Mean nearest-neighbour distance, band gap and formation energy across crystals of 5 elements

This brief covers 9 crystals of 5 elements. The mean nearest-neighbour distance, band gap and formation energy in the table come from my r2SCAN calculations in VASP.

```
crystal              mean nearest-neighbour distance (Å)  band gap (eV)  formation energy (eV/atom)
Cs2CdPbBr5Cl (Pmmm)                                 3.00          1.159                      -1.599
ZnCdSnPbAs4 (I-4)                                   2.55          0.000                      -0.159
BeCdSnPbAs4 (I-4)                                   2.42          0.000                      -0.153
BaSrZrHfO6 (P4mm)                                   2.24          3.922                      -3.680
TiRuMo2CN (Imm2)                                    2.04          0.000                      -0.358
Sc2TaNbN4O2 (Amm2)                                  1.95          1.664                      -2.095
Ga2B2SbAsN2 (Pm)                                    1.82          0.000                      -0.133
HfGa4Si2GeO14 (Cm)                                  1.74          3.594                      -2.496
NaCdCO3F (P-6m2)                                    1.73          2.880                      -1.855
```

- Where the formation energy is higher, the band gap is usually smaller.
- Compare NaCdCO3F with Sc2TaNbN4O2: NaCdCO3F has the higher formation energy (-1.855 eV/atom versus -2.095 eV/atom), but a band gap (2.880 eV) that is larger than that of Sc2TaNbN4O2 (1.664 eV).
- For the 4 entries that contain oxygen, the mean formation energy comes to -2.532 eV/atom. For the others it is -0.480 eV/atom.